On the formation energy, volume per atom and density of crystals that contain germanium

Calculations with GPAW at the PBE level furnish the formation energy, volume per atom and density of the 7 crystals that contain germanium collected in the following table. The column giving the mean atomic mass is derived from the formula, not from the calculations.

| crystal | structure | formation energy (eV/atom) | volume per atom (Å³) | mean atomic mass (u) | density (g/cm³) |
|---|---|---|---|---|---|
| ZnGeO2 | P-4m2 | -0.9777 | 14.39 | 43 | 4.91 |
| MgZnGeSe4 | C2/m | -0.4606 | 24.43 | 68 | 4.64 |
| SrGeN2 | P4/nmm | -0.3315 | 14.41 | 47 | 5.42 |
| TaSiGe | Fdd2 | -0.2829 | 15.67 | 94 | 9.95 |
| Ge3Sn2Te5 | C2/m | -0.1492 | 29.21 | 109 | 6.21 |
| AuHgGe8 | C222 | 0.2226 | 20.47 | 98 | 7.94 |
| Si3Ge2C3 | Cmm2 | 0.3696 | 13.63 | 33 | 4.04 |

- A higher density tends to accompany a higher mean atomic mass in this table.
- Compare TaSiGe with Ge3Sn2Te5. With 9.95 g/cm³ against 6.21 g/cm³, TaSiGe has a higher density, yet its mean atomic mass of 94 u is lower than the 109 u of Ge3Sn2Te5.
- The lower density of Ge3Sn2Te5 comes about despite its heavier atoms, because they take up more space, 29.21 Å³ per atom compared with 15.67 Å³ for TaSiGe.
- The extremes of density are found in TaSiGe (9.95 g/cm³) and Si3Ge2C3 (4.04 g/cm³).